The following table gives the density of states near the Fermi level and Fermi velocity of 7 crystals of space group P6/mmm. The values are results of r2SCAN calculations carried out in GPAW 26.7.0. Geometries were taken from a prior relaxation with PBE. The column of mean atomic mass derives from the formula alone, not from the calculations.

\begin{tabular}{lrrr}
\hline
crystal & DOS within 0.2 eV of the Fermi level (states/eV per atom) & mean atomic mass (u) & mean Fermi velocity (×10⁵ m/s) \\
\hline
Ag2Hg & 0.303 & 138.78 & 12.61 \\
YGa2 & 0.367 & 76.12 & 6.80 \\
NaIn2 & 0.417 & 84.21 & 9.18 \\
PtGe2 & 0.705 & 113.45 & 5.96 \\
Ti & 0.799 & 47.87 & 2.16 \\
Zr & 0.872 & 91.22 & 3.46 \\
CoSi2 & 0.895 & 38.37 & 3.48 \\
\hline
\end{tabular}

- Of the crystals in the table, CoSi2 has the highest density of states near the Fermi level, at 0.895 states/eV per atom, and Ag2Hg the lowest, at 0.303 states/eV per atom.
- On the whole, the density of states near the Fermi level is lower where the Fermi velocity is higher.
- CoSi2 and Ti do not fit the pattern. With 3.48 ×10⁵ m/s, CoSi2 has a higher Fermi velocity than Ti with 2.16 ×10⁵ m/s, yet the density of states near the Fermi level of CoSi2 (0.895 states/eV per atom) is higher than that of Ti (0.799 states/eV per atom).